# Crystals of space group P1 that contain sulfur compared by lattice parameter b, bulk modulus and Poisson's ratio

For 11 crystals of space group P1 that contain sulfur, the lattice parameter b, bulk modulus and Poisson's ratio given here were calculated with PET-OMat-S+D3(BJ), using UPET.

```
crystal         b (Å)  bulk modulus (GPa)  Poisson's ratio
Ga3InS6         6.528                36.2             0.24
GaIn3S6         6.759                29.8             0.25
ZnCdAsPS6       6.127                29.1             0.27
BiSb5Te3Se4S2   7.177                33.7             0.28
Bi3Sb3Te3Se4S2  7.221                34.3             0.28
In4Cu4Te3SeS4   7.091                58.5             0.34
In4Cu4TeSe3S4   6.964                60.7             0.34
Mg3Zn3Hg2Se4S4  8.115                58.1             0.35
In4Sb4Te10SeS   8.508                34.1             0.36
Mg5ZnHg2Se4S4   8.197                54.4             0.36
ZnCd8Hg3Se10S2  8.561                51.0             0.37
```

A tendency can be seen for the Poisson's ratio to be higher in those crystals whose lattice parameter b is larger. BiSb5Te3Se4S2 and In4Cu4TeSe3S4 illustrate that the relation is not strict: BiSb5Te3Se4S2 has the larger lattice parameter b of the two (7.177 Å against 6.964 Å), yet the lower Poisson's ratio (0.28 against 0.34).